# Results for films with (10-10) faces, surface energy and mean nearest-neighbour distance

Below are the surface energy and mean nearest-neighbour distance for 17 films with (10-10) faces, calculated with SevenNet-0 as implemented in SevenNet.

```
crystal         crystal structure    film  surface energy (J/m²)  mean nearest-neighbour distance (Å)
GaAgO2(10-10)                R-3m   3.5 Å                  1.410                                1.984
ZrTaC2(10-10)                R-3m   4.6 Å                  3.501                                2.122
Zr2NbN3(10-10)              P-3m1   8.3 Å                  1.886                                2.158
NbN(10-10)              NiAs type   7.7 Å                  1.183                                2.176
TaN(10-10)              NiAs type  10.0 Å                  1.453                                2.181
Zn2SeS(10-10)              P6_3mc   3.4 Å                  0.247                                2.304
AlCo(10-10)                  R-3m   5.5 Å                  1.931                                2.417
Co2Rh(10-10)                P-3m1   6.7 Å                  1.954                                2.419
GaAs(10-10)              wurtzite   7.0 Å                  0.464                                2.436
MoP(10-10)              NiAs type   5.5 Å                  1.090                                2.444
FeNi(10-10)                  R-3m   5.7 Å                  2.180                                2.461
Co(10-10)                     hcp   8.5 Å                  2.045                                2.463
W2Mo(10-10)             CdI2 type  11.6 Å                  4.410                                2.532
HfMnGe(10-10)               P-62m   5.7 Å                  2.038                                2.545
ZrReSi(10-10)               P-62m  12.0 Å                  2.497                                2.580
LiPt2Sn(10-10)           P6_3/mmc  11.7 Å                  1.036                                2.658
CaMg2(10-10)             P6_3/mmc   5.4 Å                  0.419                                3.205
```

- W2Mo(10-10) has the highest surface energy in the table at 4.410 J/m², while Zn2SeS(10-10) has the lowest at 0.247 J/m².
- There is no obvious connection between the surface energy and the mean nearest-neighbour distance across these crystals.
- For the 3 crystals that contain zirconium, the mean surface energy is 2.628 J/m². The rest of the table averages 1.561 J/m².